I ran PET-OMat-S calculations in UPET for 10 crystals of space group Pm-3m that contain carbon and collected their density, formation energy and lattice parameter a in the table below. The mean atomic mass in the table is not a calculated result. It follows directly from the chemical formula.

```
crystal  density (g/cm³)  formation energy (eV/atom)   a (Å)  mean atomic mass (u)
Hf4CN3            13.418                      −1.644  4.5636                 96.00
Zr4CN3             7.037                      −1.625  4.6237                 52.37
Ti4CN3             5.227                      −1.576  4.2724                 30.69
TiTa3C4           12.042                      −0.746  4.4493                 79.85
Ti3AlC             4.155                      −0.623  4.1788                 36.52
Ca3CS              2.306                      −0.514  4.9090                 32.86
Ti3TlC             7.744                      −0.472  4.2578                 72.00
ZnCo3C             8.123                      −0.045  3.7316                 50.84
IrCo3C            11.730                       0.273  3.7783                 76.21
SrC6               3.708                       1.829  4.1508                 22.81
```

No crystal in the table exceeds Ca3CS in lattice parameter a (4.9090 Å), and none falls below ZnCo3C (3.7316 Å). Crystals with a higher formation energy tend to have a smaller lattice parameter a, though not in every case. Not every crystal fits. Compared with Ti4CN3, Ca3CS has a higher formation energy (−0.514 eV/atom versus −1.576 eV/atom) but a larger lattice parameter a (4.9090 Å versus 4.2724 Å). The series Ti4CN3 4.2724 Å, Zr4CN3 4.6237 Å, Hf4CN3 4.5636 Å changes one element down a group of the periodic table, yet the lattice parameter a goes up at some steps and down at others.